For 9 crystals that contain scandium, Grüneisen parameter and mean nearest-neighbour distance were calculated with LDA in VASP. The table sums up what came out.

<table>
<tr><th>crystal</th><th>Grüneisen parameter at 300 K</th><th>mean nearest-neighbour distance (Å)</th></tr>
<tr><td>ScAlN2 (P4/mmm)</td><td>2.419</td><td>2.13</td></tr>
<tr><td>ScAl3N4 (Pm-3m)</td><td>1.966</td><td>2.08</td></tr>
<tr><td>ScSe (rock salt)</td><td>1.860</td><td>2.68</td></tr>
<tr><td>ScS (rock salt)</td><td>1.780</td><td>2.55</td></tr>
<tr><td>ScN (rock salt)</td><td>1.733</td><td>2.22</td></tr>
<tr><td>ScAs (rock salt)</td><td>1.524</td><td>2.68</td></tr>
<tr><td>Sc2AsP (P4/mmm)</td><td>1.469</td><td>2.64</td></tr>
<tr><td>ScP (rock salt)</td><td>1.426</td><td>2.60</td></tr>
<tr><td>CuScO2 (R-3m)</td><td>0.282</td><td>1.87</td></tr>
</table>

Knowing the mean nearest-neighbour distance of a crystal here tells you little about its Grüneisen parameter.